Calculations with r2SCAN in GPAW give the minimum direct gaps of the 9 crystals of space group P-3m1 that contain tellurium listed in the table below. The crystal structures had been relaxed beforehand with another method, rev-vdW-DF2. The mean atomic mass needs no calculation of this kind, since the formula determines it.

| crystal | mean atomic mass (u) | minimum direct gap (eV) |
|---|---|---|
| Y2Ge2Te5 | 106.79 | 0.99 |
| WTeSe | 130.14 | 0.82 |
| Lu2Ge2Te5 | 125.91 | 0.90 |
| Sc2GeSb2Te7 | 108.27 | 0.46 |
| GeBi4Te7 | 150.15 | 0.62 |
| GeBi2Sb2Te7 | 135.61 | 0.36 |
| WMoTe3Se | 123.59 | 0.97 |
| MoTeSe | 100.84 | 1.31 |
| Sc4GeTe7 | 95.47 | 1.18 |

On the whole, the mean atomic mass is lower where the minimum direct gap is larger. This is a tendency, not a strict law. One departure from the rule is found in WTeSe, whose minimum direct gap of 0.82 eV is larger than the 0.46 eV of Sc2GeSb2Te7, while its mean atomic mass of 130.14 u is higher than the 108.27 u of Sc2GeSb2Te7. Among the 3 crystals that contain selenium, the mean minimum direct gap is 1.03 eV. The remaining crystals have a mean of 0.75 eV. Of all the crystals in the table, MoTeSe has the largest minimum direct gap, 1.31 eV, and GeBi2Sb2Te7 the smallest, 0.36 eV.